## Volume per atom, longitudinal speed of sound and elastic constant C13 for a set of elemental crystals

Given below are volume per atom, longitudinal speed of sound and elastic constant C13 of 13 elemental crystals, as calculated with LDA using VASP.

```json
[
  {"crystal": "Ru", "structure": "hcp", "volume per atom (Å³)": 13.1, "longitudinal speed of sound (km/s)": 7.205, "C13 (GPa)": 213},
  {"crystal": "Hf", "structure": "P6/mmm", "volume per atom (Å³)": 20.6, "longitudinal speed of sound (km/s)": 3.805, "C13 (GPa)": 58},
  {"crystal": "Al", "structure": "hcp", "volume per atom (Å³)": 16.0, "longitudinal speed of sound (km/s)": 6.273, "C13 (GPa)": 57},
  {"crystal": "Co", "structure": "hcp", "volume per atom (Å³)": 10.0, "longitudinal speed of sound (km/s)": 6.771, "C13 (GPa)": 153},
  {"crystal": "Y", "structure": "hcp", "volume per atom (Å³)": 29.9, "longitudinal speed of sound (km/s)": 3.975, "C13 (GPa)": 28},
  {"crystal": "Ge", "structure": "I4/mmm", "volume per atom (Å³)": 23.6, "longitudinal speed of sound (km/s)": 4.772, "C13 (GPa)": 37},
  {"crystal": "S", "structure": "P3_221", "volume per atom (Å³)": 21.2, "longitudinal speed of sound (km/s)": 3.876, "C13 (GPa)": 22},
  {"crystal": "Ti", "structure": "P6/mmm", "volume per atom (Å³)": 15.8, "longitudinal speed of sound (km/s)": 6.425, "C13 (GPa)": 67},
  {"crystal": "Se", "structure": "P3_121", "volume per atom (Å³)": 23.0, "longitudinal speed of sound (km/s)": 3.568, "C13 (GPa)": 37},
  {"crystal": "C", "structure": "I4/mmm", "volume per atom (Å³)": 5.8, "longitudinal speed of sound (km/s)": 17.215, "C13 (GPa)": 75},
  {"crystal": "Si", "structure": "I4/mmm", "volume per atom (Å³)": 20.9, "longitudinal speed of sound (km/s)": 8.163, "C13 (GPa)": 48},
  {"crystal": "Zr", "structure": "P6/mmm", "volume per atom (Å³)": 21.6, "longitudinal speed of sound (km/s)": 4.863, "C13 (GPa)": 56},
  {"crystal": "Se", "structure": "P3_221", "volume per atom (Å³)": 23.0, "longitudinal speed of sound (km/s)": 3.575, "C13 (GPa)": 37}
]
```

A tendency is seen: as the volume per atom rises, the longitudinal speed of sound mostly falls. Compare Ge (volume per atom 23.6 Å³, longitudinal speed of sound 4.772 km/s) with Hf (volume per atom 20.6 Å³, longitudinal speed of sound 3.805 km/s). Ge has the larger volume per atom, yet the higher longitudinal speed of sound. The highest longitudinal speed of sound is found for C (17.215 km/s), the lowest for Se (P3_121) (3.568 km/s).